**Calculated electron affinity, ionisation energy and minimum direct gap, films that contain gallium**

For 12 films that contain gallium I ran r2SCAN calculations in VASP 6.6.1. The table gives the resulting electron affinity, ionisation energy and minimum direct gap. Structural relaxation was done separately, with PBE.

```
crystal             crystal structure                   film  electron affinity (eV)  ionisation energy (eV)  minimum direct gap (eV)
Al5Ga3B2N10(11-20)                  –  8 Å, B at the surface                     3.0                   5.511                     2.54
Ga2AsN(11-20)                    P3m1                  3.6 Å                     3.2                   5.534                     2.37
GaAlN2(010)                    Pmc2_1                  5.5 Å                     3.4                   5.946                     2.76
AlGa4As5(11-20)                   R3m                  4.1 Å                     3.6                   5.563                     2.10
GaInAsN(11-20)                   P3m1                  3.7 Å                     3.8                   5.386                     1.63
Al2Ga2InAs5(010)                   Cm                  8.2 Å                     3.9                   5.392                     1.63
AlGa2In2P5(11-20)                 R3m                  8.0 Å                     4.0                   5.651                     1.97
Ga3As2N(100)                     Imm2                  7.6 Å                     4.0                   5.459                     1.48
GaP(110)                  zinc blende                  7.8 Å                     4.1                   5.631                     2.16
GaN(110)                  zinc blende                 11.3 Å                     4.2                   5.979                     1.80
AlGa2B2P5(11-20)                  R3m                  7.2 Å                     4.4                   5.538                     1.36
AlGa2In3N6(10-10)                P31m                 15.2 Å                     4.5                   5.442                     0.99
```

The minimum direct gap ranges from 0.99 eV for AlGa2In3N6(10-10) to 2.76 eV for GaAlN2(010). A larger electron affinity tends to go with a smaller minimum direct gap, though not in every case. GaP(110) and GaInAsN(11-20) go against this. GaP(110) has the larger electron affinity (4.1 eV against 3.8 eV), yet its minimum direct gap is larger: 2.16 eV against 1.63 eV. Averaged over the 4 crystals that contain indium, the minimum direct gap is 1.55 eV. For the others it is 2.07 eV.